Calculations with AM05 in ABINIT give the band gaps of 13 crystals that contain arsenic. The table collects the results. The crystal structures had been relaxed beforehand with r2SCAN. The mean atomic mass depends only on the formula. It is therefore not an outcome of the calculations.

| crystal | structure | mean atomic mass (u) | band gap (eV) |
|---|---|---|---|
| RuAs | Pnma | 88 | 0.0 |
| In5SbAs4 | I-4m2 | 100 | 0.0 |
| B2AsP | P-4m2 | 32 | 1.0 |
| Al2Ga3InAs6 | P3m1 | 69 | 0.3 |
| RuAs | NiAs type | 88 | 0.0 |
| Al3AsP2 | I-4m2 | 36 | 1.4 |
| In3AsP2 | I-4m2 | 80 | 0.2 |
| Ga3AsP2 | I-4m2 | 58 | 1.3 |
| Al2In3As3P2 | R3m | 69 | 0.6 |
| In5As4P | I-4m2 | 90 | 0.0 |
| AlIn5As2P4 | P3m1 | 73 | 0.4 |
| Al2Ga3As5 | I-4m2 | 64 | 1.0 |
| AlGaAsP | R3m | 51 | 1.2 |

A single element changes in the series Al3AsP2 1.4 eV, Ga3AsP2 1.3 eV, In3AsP2 0.2 eV, each time to the one below it. The band gap goes down each time. On the whole, the band gap is smaller where the mean atomic mass is higher. This is a tendency, not a law. Not every pair follows this. Ga3AsP2 has a mean atomic mass of 58 u, and B2AsP one of 32 u. The band gap of Ga3AsP2 is larger, however, at 1.3 eV compared with 1.0 eV. The 6 crystals that contain indium have a mean band gap of 0.2 eV. For the others, the mean is 0.8 eV.

We should keep in mind that AM05 usually underestimates band gaps compared with measurement.